The following 8 films with (010) faces were calculated with PBEsol in the unnamed plane-wave code, and the table reports their minimum direct gap, ionisation energy and mean nearest-neighbour distance.

```json
[
  {"crystal": "Sc2GaInN4(010)", "crystal structure": "P2_1/m", "film": "6.3 Å", "minimum direct gap (eV)": 0.777, "ionisation energy (eV)": 4.2, "mean nearest-neighbour distance (Å)": 2.01},
  {"crystal": "Ag2SiTe3(010)", "crystal structure": "Cmc2_1", "film": "7.6 Å", "minimum direct gap (eV)": 0.916, "ionisation energy (eV)": 5.0, "mean nearest-neighbour distance (Å)": 2.56},
  {"crystal": "SrAgBiSe3(010)", "crystal structure": "P2_1/m", "film": "8.4 Å", "minimum direct gap (eV)": 1.380, "ionisation energy (eV)": 5.2, "mean nearest-neighbour distance (Å)": 2.71},
  {"crystal": "Ta2O5(010)", "crystal structure": "Cmmm", "film": "13.0 Å", "minimum direct gap (eV)": 1.960, "ionisation energy (eV)": 5.6, "mean nearest-neighbour distance (Å)": 1.93},
  {"crystal": "MgZnO2(010)", "crystal structure": "Pmc2_1", "film": "22.4 Å", "minimum direct gap (eV)": 1.613, "ionisation energy (eV)": 5.2, "mean nearest-neighbour distance (Å)": 1.95},
  {"crystal": "Zn2CdHg2Te5(010)", "crystal structure": "Imm2", "film": "8.9 Å", "minimum direct gap (eV)": 0.939, "ionisation energy (eV)": 5.0, "mean nearest-neighbour distance (Å)": 2.68},
  {"crystal": "GeTe2O6(010)", "crystal structure": "P2_1/c", "film": "10.3 Å", "minimum direct gap (eV)": 2.578, "ionisation energy (eV)": 6.8, "mean nearest-neighbour distance (Å)": 1.89},
  {"crystal": "SrS3(010)", "crystal structure": "Aea2", "film": "8.1 Å", "minimum direct gap (eV)": 1.420, "ionisation energy (eV)": 5.0, "mean nearest-neighbour distance (Å)": 2.29}
]
```

A larger minimum direct gap usually goes with a smaller mean nearest-neighbour distance in this table. The trend does not hold for SrAgBiSe3(010) and Sc2GaInN4(010). Although the minimum direct gap of SrAgBiSe3(010) is larger (1.380 eV compared with 0.777 eV), its mean nearest-neighbour distance of 2.71 Å is larger than the 2.01 Å of Sc2GaInN4(010). Of all entries, SrAgBiSe3(010) shows the largest mean nearest-neighbour distance (2.71 Å). At the other end stands GeTe2O6(010), with 1.89 Å.